## Table of computed minimum direct gaps for crystals of space group R-3 that contain oxygen

Below we give the minimum direct gaps for 8 crystals of space group R-3 that contain oxygen, as calculated with LDA in CP2K. The geometries stem from an earlier relaxation at the r2SCAN level. Unlike the other columns, the mean atomic mass is not a calculated result. It follows from the formula alone.

| crystal | mean atomic mass (u) | minimum direct gap (eV) |
|---|---|---|
| RbSn2P3O12 | 34 | 3.52 |
| ScInO3 | 42 | 3.31 |
| NaSbO3 | 39 | 2.90 |
| Al6MoO12 | 24 | 2.49 |
| CdGeO3 | 47 | 1.66 |
| LaPb2BiO6 | 86 | 1.55 |
| LaSn2BiO6 | 68 | 1.21 |
| La2ZnNiO6 | 50 | 0.91 |

RbSn2P3O12 has the largest minimum direct gap in the table (3.52 eV), and La2ZnNiO6 has the smallest minimum direct gap (0.91 eV). The minimum direct gap and the mean atomic mass run in opposite directions: where the minimum direct gap is larger, the mean atomic mass is usually lower. The trend does not hold for ScInO3 and Al6MoO12. Although the minimum direct gap of ScInO3 is larger (3.31 eV against 2.49 eV), its mean atomic mass is higher (42 u against 24 u). We find a further counterexample in LaPb2BiO6 and La2ZnNiO6. With 1.55 eV, LaPb2BiO6 has the larger minimum direct gap, while La2ZnNiO6 reaches 0.91 eV. The mean atomic mass of LaPb2BiO6, however, is higher, at 86 u compared with 50 u for La2ZnNiO6. We split the table into the 3 crystals that contain lanthanum and the others. Their mean minimum direct gap is 1.22 eV and 2.78 eV, respectively.